# Films that contain cadmium: minimum direct gap and mean nearest-neighbour distance

For each of 8 films that contain cadmium, the table gives minimum direct gap and mean nearest-neighbour distance. The values come from calculations with HSE06, carried out in the unnamed code.

| crystal | crystal structure | film | minimum direct gap (eV) | mean nearest-neighbour distance (Å) |
|---|---|---|---|---|
| Mg2ZnCd2S5(100) | Imm2 | 8.0 Å | 3.3 | 2.3952 |
| Mg2Cd3Te3Se2(010) | Cm | 6.7 Å | 2.7 | 2.6365 |
| Mg2CdHgTe4(11-20) | P3m1 | 9.2 Å | 2.4 | 2.7578 |
| Cd4HgTe4Se(100) | Imm2 | 4.5 Å | 2.5 | 2.6960 |
| CdCN2(11-20) | R-3m | 12.3 Å | 3.4 | 1.4927 |
| GaCdSbSe(11-20) | R3m | 10.8 Å | 1.7 | 2.5440 |
| InCdAgSe3(010) | Cm | 4.3 Å | 2.4 | 2.5451 |
| Zn2Cd2SeS3(11-20) | R3m | 4.0 Å | 3.3 | 2.3532 |

- The largest mean nearest-neighbour distance in the table belongs to Mg2CdHgTe4(11-20) (2.7578 Å), the smallest mean nearest-neighbour distance to CdCN2(11-20) (1.4927 Å).
- The table shows a tendency for the mean nearest-neighbour distance to be smaller in crystals whose minimum direct gap is larger.
- The tendency does not hold in every case. Compare Cd4HgTe4Se(100) and GaCdSbSe(11-20): the former has the larger minimum direct gap (2.5 eV against 1.7 eV), but its mean nearest-neighbour distance is larger (2.6960 Å against 2.5440 Å).